Listed here are 10 crystals that contain iodine with their formation energy and minimum direct gap, as calculated with PBE+D3(BJ) in GPAW.

<table>
<tr><th>crystal</th><th>structure</th><th>formation energy (eV/atom)</th><th>minimum direct gap (eV)</th></tr>
<tr><td>BaZrI2O2</td><td>P4mm</td><td>-2.48</td><td>1.82</td></tr>
<tr><td>ZrPbI2O2</td><td>P4mm</td><td>-1.91</td><td>2.04</td></tr>
<tr><td>Cs3HI2</td><td>P4/mmm</td><td>-1.17</td><td>3.03</td></tr>
<tr><td>CdI2</td><td>P6_3mc</td><td>-0.88</td><td>2.32</td></tr>
<tr><td>CdHgI4</td><td>P-4m2</td><td>-0.73</td><td>1.51</td></tr>
<tr><td>AlCuI4</td><td>C2/m</td><td>-0.68</td><td>0.68</td></tr>
<tr><td>Mg2AsI</td><td>R3m</td><td>-0.66</td><td>0.84</td></tr>
<tr><td>SbSI</td><td>Pnma</td><td>-0.56</td><td>1.66</td></tr>
<tr><td>Sb2SeSI2</td><td>P2_1/m</td><td>-0.52</td><td>1.40</td></tr>
<tr><td>Zn2PI</td><td>R3m</td><td>-0.36</td><td>0.86</td></tr>
</table>

The minimum direct gap ranges from 0.68 eV for AlCuI4 to 3.03 eV for Cs3HI2. On the whole, the minimum direct gap is smaller where the formation energy is higher. Compare Sb2SeSI2 and AlCuI4. Although the formation energy of Sb2SeSI2 (-0.52 eV/atom) is higher than that of AlCuI4 (-0.68 eV/atom), the minimum direct gap of Sb2SeSI2 (1.40 eV) is larger than that of AlCuI4 (0.68 eV). Cs3HI2 and BaZrI2O2 depart from the tendency as well. Although Cs3HI2 has the higher formation energy of the two (-1.17 eV/atom versus -2.48 eV/atom), its minimum direct gap (3.03 eV) is larger than that of BaZrI2O2 (1.82 eV).